We calculated the band gaps of 10 crystals that contain arsenic with LDA. The calculations were run in CP2K, and the results are collected in the table below. The crystal structures were relaxed beforehand with r2SCAN, a different method from the one used for the values here. Unlike the other columns, the mean atomic mass was not calculated but simply taken from the formula.

```
crystal              band gap (eV)  mean atomic mass (u)
Al3In3Sb4As2 (P3m1)            0.0                    89
Ga2In3As5 (Imm2)               0.0                    86
Ga6Sb3As2P (Cm)                0.0                    80
Ga4SbAs3 (Pmm2)                0.0                    78
AlInAs2 (Pmn2_1)               0.5                    73
Ga4CdAs4S (R3m)                0.2                    72
Al2Ga2SbAs3 (Pmm2)             0.4                    67
AlGa4As4N (R3m)                0.0                    62
GaAlAs2 (Pmn2_1)               1.0                    62
AlGaAsP (P3m1)                 1.1                    51
```

The band gap and the mean atomic mass tend to run in opposite directions here. Where the band gap is larger, the mean atomic mass is mostly lower. One exception is AlInAs2. Its band gap is larger than that of AlGa4As4N (0.5 eV against 0.0 eV), yet its mean atomic mass is higher (73 u against 62 u). For the 6 crystals that contain aluminium, the mean band gap comes to 0.5 eV. The remaining crystals give a mean of 0.1 eV.

Calculations of this kind do not show whether all of these crystals can be made. Some of them exist only on paper.